Crystals that contain carbon: elastic constant C13 and c-axis Drude plasma energy

Let's look at 8 crystals that contain carbon. We use the unnamed code with r2SCAN to calculate their elastic constant C13 and c-axis Drude plasma energy, and the table sums them up.

| crystal | structure | C13 (GPa) | c-axis Drude plasma energy (eV) |
|---|---|---|---|
| W2SiC | P-6m2 | 204.77 | 5.32 |
| NbC | NiAs type | 169.78 | 7.39 |
| TiNbCN | P4/mmm | 131.57 | 7.57 |
| HfTi2C3 | P-3m1 | 130.44 | 3.85 |
| ZrAlC2 | R-3m | 123.65 | 5.24 |
| Mo2AlC | P-6m2 | 123.26 | 2.45 |
| NbVC | P3m1 | 123.17 | 2.94 |
| ZrVC2 | P-6m2 | 88.37 | 4.97 |

If we scan the c-axis Drude plasma energy column, TiNbCN comes out on top and Mo2AlC ends up at the bottom. The table shows a clear tendency. Crystals whose c-axis Drude plasma energy is higher mostly have an elastic constant C13 that is higher too.

TiNbCN breaks this: its c-axis Drude plasma energy is 7.57 eV against 5.32 eV for W2SiC, so it has the higher c-axis Drude plasma energy, yet its elastic constant C13 of 131.57 GPa is lower than the 204.77 GPa of W2SiC. Group the 3 crystals that contain niobium together, and their mean c-axis Drude plasma energy comes to 5.97 eV. The rest come to 4.37 eV.